### Computed density and lattice parameter a for crystals of space group P3m1

For 15 crystals of space group P3m1, the table gives the density and lattice parameter a. These are calculated values, obtained with vdW-DF3-opt2 in Quantum ESPRESSO 7.5.

| crystal | density (g/cm³) | a (Å) |
|---|---|---|
| Ga2In4As3P3 | 4.96 | 4.1605 |
| Ge3Te2Se | 5.93 | 4.1224 |
| TiTaNb2C4 | 7.61 | 3.6452 |
| TiNb2WC4 | 7.69 | 3.6128 |
| AlGaPN | 3.75 | 3.5247 |
| AlGaSbP | 4.21 | 4.0913 |
| Al3Ga2InN6 | 4.95 | 3.2083 |
| TiTaMoC3 | 9.54 | 3.0950 |
| TiNb2GeC4 | 5.51 | 3.3856 |
| AlGaBiP | 5.40 | 4.1523 |
| Ga2In4Sb3As3 | 5.44 | 4.4009 |
| Al3Ga2InSb6 | 4.86 | 4.3938 |
| TiNb2SiC4 | 4.98 | 3.3363 |
| Hf2TeSe2S | 7.40 | 3.7388 |
| Al3Ga2InAs6 | 4.50 | 4.0706 |

We see no clear trend linking the lattice parameter a to the density in this set. Of all the crystals listed, Ga2In4Sb3As3 has the largest lattice parameter a (4.4009 Å) and TiTaMoC3 the smallest (3.0950 Å). If we split the table, the 3 crystals that contain antimony come to a mean lattice parameter a of 4.2953 Å, compared with 3.6710 Å for the remaining ones.